The work function and density of states near the Fermi level of films that contain titanium

Calculated values of the work function and density of states near the Fermi level are given below for 13 films that contain titanium. They were obtained with r2SCAN+rVV10, using VASP. All calculations were performed on structures that had been relaxed with PBE beforehand.

| crystal | crystal structure | film | work function (eV) | DOS within 0.2 eV of the Fermi level (states/eV per atom) |
|---|---|---|---|---|
| TiS(11-20) | WC type | 9.8 Å | 3.7 | 0.5 |
| TiMo2(010) | Fmmm | 6.9 Å | 4.8 | 1.3 |
| TiAl3Ni2(10-10) | P-3m1 | 9.7 Å | 4.2 | 0.7 |
| TiAlAs(010) | Fdd2 | 4.4 Å | 4.0 | 0.7 |
| Ti2SiC(100) | Pmn2_1 | 6.0 Å | 4.0 | 0.3 |
| TiNiSi2(100) | Pmn2_1 | 5.7 Å | 4.5 | 0.7 |
| HfTi2N3(110) | I4/mmm | 4.4 Å | 2.4 | 0.5 |
| TiW2(100) | Fmmm | 9.5 Å | 4.2 | 1.1 |
| TiMoN2(11-20) | P-6m2 | 5.7 Å | 4.2 | 0.7 |
| TiAl4(100) | C2/m | 3.6 Å | 4.5 | 0.9 |
| TiZnNiCu(110) | P4mm | 8.6 Å | 4.4 | 0.7 |
| TiRu(110) | CsCl type | 13.1 Å | 4.6 | 0.6 |
| TiNbC2(10-10) | R-3m | 5.4 Å | 4.1 | 0.6 |

The largest work function in the table is found for TiMo2(010) (4.8 eV), and the smallest work function for HfTi2N3(110) (2.4 eV). The work function and the density of states near the Fermi level are broadly related in the same sense, a larger work function usually going with a higher density of states near the Fermi level. Comparison of TiRu(110) with TiW2(100) shows a departure from this pattern. The work function of TiRu(110) is larger (4.6 eV compared with 4.2 eV), whereas its density of states near the Fermi level is lower (0.6 states/eV per atom compared with 1.1 states/eV per atom).